Using LDA in VASP, we calculated the density of states near the Fermi level and work function of 6 films with (100) faces, and the results are collected in the table below. The structures used here come from an earlier relaxation with PBE, a different method from the one used for the values.

| crystal | crystal structure | film | DOS within 0.2 eV of the Fermi level (states/eV per atom) | work function (eV) |
|---|---|---|---|---|
| Si5Ge3C2(100) | I-4m2 | 7.1 Å | 0.223 | 4.795 |
| Ta3B2(100) | P4/mbm | 12.4 Å | 0.507 | 4.413 |
| TiSi(100) | Pnma | 13.1 Å | 0.571 | 3.232 |
| NiPdB(100) | Pmn2_1 | 4.6 Å | 0.588 | 5.145 |
| W2Mo3(100) | C2/m | 19.4 Å | 0.685 | 4.415 |
| TiSi2(100) | Fddd | 3.6 Å | 0.733 | 4.173 |

Of all the crystals here, NiPdB(100) has the largest work function, at 5.145 eV, and TiSi(100) the smallest work function, at 3.232 eV. There is no obvious pattern linking the density of states near the Fermi level to the work function in this set.